Calculated density and volume per atom of crystals with the antifluorite structure

This table holds calculated density and volume per atom for 11 crystals with the antifluorite structure. I ran the calculations in the unnamed code at the PBE level. The mean atomic mass is listed for reference and follows from the formula alone.

\begin{tabular}{lrrr}
\hline
crystal & density (g/cm³) & volume per atom (Å³) & mean atomic mass (u) \\
\hline
Cs2Mg & 2.02 & 79.47 & 97 \\
Ag2Sn & 7.91 & 23.40 & 111 \\
Ru2Sb & 9.65 & 18.57 & 108 \\
Mn2Zn & 5.81 & 16.70 & 58 \\
Ga2O & 4.87 & 17.66 & 52 \\
Al2O & 2.52 & 15.36 & 23 \\
Rb2Ir & 4.60 & 43.66 & 121 \\
Ge2As & 5.33 & 22.86 & 73 \\
In2O & 6.19 & 21.97 & 82 \\
Ba2C & 5.47 & 28.99 & 96 \\
Zr2Mo & 6.75 & 22.84 & 93 \\
\hline
\end{tabular}

The volume per atom tends to grow with the mean atomic mass, with some exceptions. The tendency does not hold for Ru2Sb and Ge2As. The mean atomic mass of Ru2Sb is higher (108 u against 73 u), but its volume per atom (18.57 Å³) is smaller than that of Ge2As (22.86 Å³). Compared with Cs2Mg, Ag2Sn is also out of line. Its mean atomic mass is higher (111 u against 97 u), whereas its volume per atom is smaller (23.40 Å³ against 79.47 Å³). A similar mean atomic mass does not mean a similar volume per atom here: Cs2Mg (97 u) and Ba2C (96 u) have a volume per atom of 79.47 Å³ and 28.99 Å³. In the series Al2O 15.36 Å³, Ga2O 17.66 Å³, In2O 21.97 Å³, only one element changes, and the volume per atom increases at every step. The volume per atom ranges from 15.36 Å³ for Al2O to 79.47 Å³ for Cs2Mg. As is usual for PBE, the calculated volumes are slightly larger than measured, so the densities come out slightly low.